### The band gap, ionisation energy and electron affinity of films that contain tantalum

Below are calculated band gap, ionisation energy and electron affinity for 8 films that contain tantalum. The calculations used PBEsol and ran in SIESTA 5.4.2. The structures themselves were not relaxed here. That was done before, with PBE.

| crystal | crystal structure | film | band gap (eV) | ionisation energy (eV) | electron affinity (eV) |
|---|---|---|---|---|---|
| Ba2LaTaO6(010) | C2/m | 12.3 Å | 2.8 | 4.6 | 1.851 |
| Ta2O5(010) | Pmmn | 19.7 Å | 0.9 | 5.5 | 4.646 |
| TaNbO5(010) | Cm | 3.9 Å | 2.6 | 6.5 | 3.942 |
| LiTaO3(0001) | R-3 | 4.8 Å | 4.4 | 6.6 | 2.242 |
| ScTaO4(001) | P2/c | 5.2 Å | 2.9 | 6.6 | 3.757 |
| Li2TaNbO6(11-20) | R-3 | 7.8 Å | 2.6 | 6.8 | 4.204 |
| Sc2TaNbO8(010) | Cmmm | 10.4 Å | 1.8 | 7.0 | 5.137 |
| YTaO4(010) | P2/c | 16.6 Å | 4.0 | 7.4 | 3.416 |

Crystals with a larger electron affinity mostly have a smaller band gap. The rule is not strict, though. Not every crystal fits. YTaO4(010) has a larger electron affinity than Ba2LaTaO6(010), 3.416 eV against 1.851 eV. Yet its band gap is larger, 4.0 eV against 2.8 eV.